This table covers 13 crystals of space group P-4m2. The columns give lattice thermal conductivity at 300 K and Debye temperature, calculated with PET-OMat-S in UPET 0.3.1.

| crystal | lattice thermal conductivity at 300 K (W/(m K)) | elastic Debye temperature (K) |
|---|---|---|
| B2SbAs | 252.75 | 527.71 |
| ScAl5N6 | 102.84 | 802.13 |
| ScAlN2 | 87.51 | 624.37 |
| AlBAs2 | 75.77 | 472.07 |
| GaBP2 | 70.54 | 591.08 |
| Si7Ge | 61.18 | 559.86 |
| ScInN2 | 55.98 | 403.14 |
| Al2AsP | 53.49 | 444.11 |
| SiGe3 | 47.08 | 380.44 |
| Si7Sn | 36.54 | 480.12 |
| ZnBeS2 | 23.82 | 472.72 |
| Mg2SeS | 16.50 | 289.93 |
| InAlSb2 | 13.54 | 222.25 |

Sorted by Debye temperature, the crystals show a mostly rising lattice thermal conductivity at 300 K. A crystal with a higher Debye temperature usually has a higher lattice thermal conductivity at 300 K. Si7Sn does not follow this. Its Debye temperature is higher than that of ScInN2, 480.12 K against 403.14 K. Yet its lattice thermal conductivity at 300 K is lower: 36.54 W/(m K) against 55.98 W/(m K). The lattice thermal conductivity at 300 K is highest for B2SbAs (252.75 W/(m K)) and lowest for InAlSb2 (13.54 W/(m K)).